**Crystals that contain caesium: volume per atom, band gap and formation energy**

The volume per atom, band gap and formation energy shown here were calculated for 14 crystals that contain caesium with the unnamed plane-wave code at the PBE level. The mean atomic mass needs no calculation, since it follows from each formula.

```
crystal        structure  volume per atom (Å³)  band gap (eV)  formation energy (eV/atom)  mean atomic mass (u)
CsLaZrHfO6            Cm                14.845            3.1                       −3.14                  63.8
Cs2LiMoF6          Fm-3m                16.961            2.1                       −2.62                  48.3
CsScW2O8           P-3m1                21.211            4.1                       −2.56                  56.1
CsPH2O4           P2_1/m                15.474            5.1                       −1.83                  28.7
Cs4NbBiBr4Cl8       C2/m                38.978            0.5                       −1.56                  79.8
CsInCl3            Fm-3m                34.852            1.6                       −1.51                  70.8
CsTlCl3            Fm-3m                36.450            1.0                       −1.37                  88.7
Cs2Pb2IBr5        I4/mmm                44.713            1.7                       −1.35                 120.7
Cs2PdBr4          P4/mmm                44.813            1.4                       −1.32                  98.8
Cs2HgPdI5Cl         Fmm2                42.930            1.1                       −0.97                 124.3
Cs2PtC2            P-3m1                30.036            1.2                       −0.14                  97.0
CsYAg8              C2/m                28.177            0.0                        0.03                 108.5
Cs3Ag3Bi2          P-6m2                43.709            0.0                        0.15                 142.5
CsYMg8              C2/m                30.082            0.0                        0.15                  41.6
```

Crystals with higher formation energies mostly have smaller band gaps. Cs2PdBr4 and Cs4NbBiBr4Cl8 go against this. Cs2PdBr4 has the higher formation energy (−1.32 eV/atom against −1.56 eV/atom), yet its band gap, 1.4 eV, is larger than that of Cs4NbBiBr4Cl8, 0.5 eV. The tendency likewise fails for CsPH2O4 and CsLaZrHfO6. With −1.83 eV/atom against −3.14 eV/atom, CsPH2O4 has the higher formation energy, while its band gap (5.1 eV) is larger than that of CsLaZrHfO6 (3.1 eV). Crystals that contain oxygen, 3 in number, average 4.1 eV in band gap, compared with 1.0 eV for the rest.